Computed formation energy and mean nearest-neighbour distance for crystals that contain tungsten

Calculations with rev-vdW-DF2, carried out in VASP 6.6.1, provide the formation energy and mean nearest-neighbour distance of the 10 crystals that contain tungsten listed below.

| crystal | structure | formation energy (eV/atom) | mean nearest-neighbour distance (Å) |
|---|---|---|---|
| WSnTe2S2 | P3m1 | -0.2519 | 2.841 |
| TaW2MoTe8 | Pmm2 | -0.1628 | 2.744 |
| WAsI | P-6m2 | 0.3249 | 2.689 |
| TiWTe2Se2 | P-6m2 | -0.5033 | 2.659 |
| WTeSe | Pnma | -0.2843 | 2.608 |
| W3MoTe6S2 | Pm | -0.3094 | 2.601 |
| Zr2TiWSe8 | P2/m | -1.0034 | 2.592 |
| NbW3Se8 | Imm2 | -0.6258 | 2.553 |
| Nb2W2TeSe4S3 | Cm | -0.7820 | 2.496 |
| ReWS4 | P-6m2 | -0.6713 | 2.411 |

The data indicate that formation energy and mean nearest-neighbour distance tend to increase together. A higher formation energy is mostly accompanied by a larger mean nearest-neighbour distance. The tendency is not followed by WAsI and WSnTe2S2. Here WAsI has the higher formation energy, 0.3249 eV/atom compared with -0.2519 eV/atom, while its mean nearest-neighbour distance of 2.689 Å is smaller than the value of 2.841 Å for WSnTe2S2. A second exception is given by ReWS4 and Zr2TiWSe8. Of the two, the higher formation energy belongs to ReWS4 (-0.6713 eV/atom, against -1.0034 eV/atom for Zr2TiWSe8), while its mean nearest-neighbour distance of 2.411 Å is nonetheless smaller than the 2.592 Å of Zr2TiWSe8. At 2.841 Å, the mean nearest-neighbour distance of WSnTe2S2 is the largest in this set. That of ReWS4, at 2.411 Å, is the smallest.